### Data for point defects in crystals that contain niobium: calculated change in volume per atom and distance to the site's neighbours

The following data cover 13 point defects in crystals that contain niobium. For each, the table gives the change in volume per atom and distance to the site's neighbours, calculated with PET-OMAD-S in UPET.

| crystal | crystal structure | defect | change in volume (%) | mean distance to neighbours (Å) |
|---|---|---|---|---|
| Nb3Ga2 | P4/mbm | Ta-doped, cell of 30 atoms | −0.07 | 2.707 |
| TiNb3C2N2 | P3m1 | 5.56% Hf | 0.46 | 2.277 |
| Nb5Ge3 | I4/mcm | 8.33% Bi | 2.12 | 2.780 |
| TiNbAlC | P-3m1 | 12.5% Zr | 1.06 | 2.231 |
| Nb2Si3C5 | P3m1 | 8.33% Sb | 2.00 | 2.083 |
| TaNb3As2P2 | Cm | 16.7% S | −0.28 | 2.525 |
| NbCu3S4 | P-43m | 6.25% P | −0.01 | 2.324 |
| Nb4SiC3 | P6_3/mmc | 4.17% Hf | 0.42 | 2.210 |
| NbAl3Pt2 | Pmc2_1 | Cu-doped, cell of 24 atoms | −0.62 | 2.734 |
| Nb4AsP3 | Cm | Ge-doped, +1% biaxial strain in the (001) plane, cell of 24 atoms | 0.66 | 2.587 |
| Ti3Nb2N5 | I4/mmm | 10% P | 5.84 | 2.236 |
| TaNbN2 | P-6 | 11.1% W | −0.29 | 2.005 |
| Ta3Nb5N8 | Pm | 10% Pb | 2.98 | 2.398 |

For these crystals the distance to the site's neighbours and the change in volume per atom appear unrelated, at least in any way that is clear from the table. The largest distance to the site's neighbours in the table belongs to Nb5Ge3 with 8.33% Bi (2.780 Å). The smallest distance to the site's neighbours belongs to TaNbN2 with 11.1% W (2.005 Å). Averaged over the 4 crystals that contain carbon, the distance to the site's neighbours is 2.200 Å, compared with 2.477 Å for the rest. A similar distance to the site's neighbours does not guarantee a similar change in volume per atom. For Nb4SiC3 with 4.17% Hf and Ti3Nb2N5 with 10% P the distance to the site's neighbours is 2.210 Å and 2.236 Å, while the change in volume per atom is 0.42 % and 5.84 %.